For 15 crystals of space group R3, the table reports the band gaps as calculated with PBE+rVV10L in VASP. The geometries rest on a prior relaxation with PBE, a different method from the one used for the values. The mean atomic mass does not come from the calculations. It follows from the formula.

| crystal | mean atomic mass (u) | band gap (eV) |
|---|---|---|
| Fe8Si6GeSn | 50.41 | 0.00 |
| Co3PdSi3Ge | 55.01 | 0.00 |
| ScGa3O6 | 35.01 | 3.03 |
| Ru4Ge3Pb | 103.67 | 0.00 |
| TiIn3O6 | 48.83 | 0.00 |
| AlGa3O6 | 33.21 | 2.97 |
| Ti2AlCuO6 | 28.23 | 1.01 |
| Sc5Ga3O12 | 31.30 | 3.93 |
| NaLiNbSbO6 | 34.06 | 2.61 |
| Li2NbSbO6 | 32.45 | 2.65 |
| Na3LiNb2Sb2O12 | 34.86 | 2.48 |
| Fe4Si3Sn | 53.29 | 0.00 |
| NaLi3Nb2Sb2O12 | 33.26 | 2.55 |
| Ti3InO6 | 35.44 | 0.00 |
| ScAlGa2O6 | 30.74 | 3.66 |

The table shows a tendency for the band gap to be smaller when the mean atomic mass is higher. Against the trend, the band gap of ScGa3O6 is larger than that of Ti2AlCuO6, 3.03 eV against 1.01 eV, although its mean atomic mass is higher, 35.01 u against 28.23 u.